# Computed mean nearest-neighbour distance and Debye temperature for crystals of space group P1

We collect here the mean nearest-neighbour distance and Debye temperature of 13 crystals of space group P1. SevenNet-0 calculations in SevenNet provide every value.

| crystal | mean nearest-neighbour distance (Å) | elastic Debye temperature (K) |
|---|---|---|
| Si3GeN4O2 | 1.69 | 699 |
| Li2Al2Si3GeO12 | 1.71 | 671 |
| Al5In3O12 | 1.93 | 608 |
| Li2Al2SiGe3O12 | 1.76 | 564 |
| SiGe3N4O2 | 1.74 | 529 |
| NaLi7HfO6 | 1.97 | 505 |
| Li3AlGa2SO5 | 1.99 | 491 |
| KNaGa2O4 | 2.14 | 474 |
| ZrSi2GeN4O2 | 1.74 | 473 |
| BaSr3In4O10 | 2.20 | 351 |
| SiGe2SnO8 | 1.72 | 292 |
| AlGa3Te2Se2S2 | 2.41 | 186 |
| Si2GeSn3Se12 | 2.40 | 145 |

Si2GeSn3Se12 has the lowest Debye temperature of the set and Si3GeN4O2 the highest, with 145 K and 699 K. The mean nearest-neighbour distance and the Debye temperature mostly move in opposite directions in this table. One exception involves NaLi7HfO6 and SiGe2SnO8. Although NaLi7HfO6 has the larger mean nearest-neighbour distance, with 1.97 Å against 1.72 Å, its Debye temperature of 505 K is higher than that of SiGe2SnO8, 292 K. With almost equal mean nearest-neighbour distance (1.74 Å for SiGe3N4O2, 1.72 Å for SiGe2SnO8), the two crystals still reach quite different values of Debye temperature, 529 K and 292 K. Some of these crystals exist only on paper, and calculations of this kind do not show whether all of them can be made.